Table of electron affinity, ionisation energy and band gap for films with (001) faces

This table gives electron affinity, ionisation energy and band gap for 12 films with (001) faces. The values are not measured. They were calculated with PBEsol, using Quantum ESPRESSO.

| crystal | crystal structure | film | electron affinity (eV) | ionisation energy (eV) | band gap (eV) |
|---|---|---|---|---|---|
| LiCl(001) | rock salt | 10.3 Å | 1.15 | 7.1 | 5.92 |
| KF(001) | rock salt | 21.2 Å | 0.74 | 6.1 | 5.32 |
| CsI(001) | rock salt | 11.4 Å | 1.54 | 5.5 | 3.94 |
| HfO2(001) | P2_1/c | 10.3 Å | 3.33 | 7.1 | 3.79 |
| Rb2CaH3Br(001) | – | 15 Å, Br at the surface | 2.41 | 5.8 | 3.39 |
| ZrTiO4(001) | C2/m | 7.2 Å | 3.32 | 6.3 | 2.94 |
| TiO2(001) | P2_1/c | 9.9 Å | 4.93 | 7.7 | 2.77 |
| C(001) | Ia-3 | 8.9 Å, H-capped | 0.95 | 3.4 | 2.48 |
| AlInSi2O7(001) | – | 9 Å, In at the surface | 2.90 | 5.0 | 2.15 |
| LiInSi2O6(001) | C2/c | 7.6 Å | 4.49 | 6.1 | 1.60 |
| PbS(001) | rock salt | 14.8 Å | 3.61 | 4.3 | 0.68 |
| KAuCl2(001) | – | 12 Å, Au at the surface | 6.03 | 6.7 | 0.67 |

LiCl(001) has the largest band gap, 5.92 eV. KAuCl2(001) has the smallest, 0.67 eV. As a rule of thumb for this table, the larger the electron affinity, the smaller the band gap. Not every pair of crystals follows it. HfO2(001) and C(001) do not follow this tendency. HfO2(001) has the larger electron affinity (3.33 eV against 0.95 eV), but its band gap is larger (3.79 eV against 2.48 eV).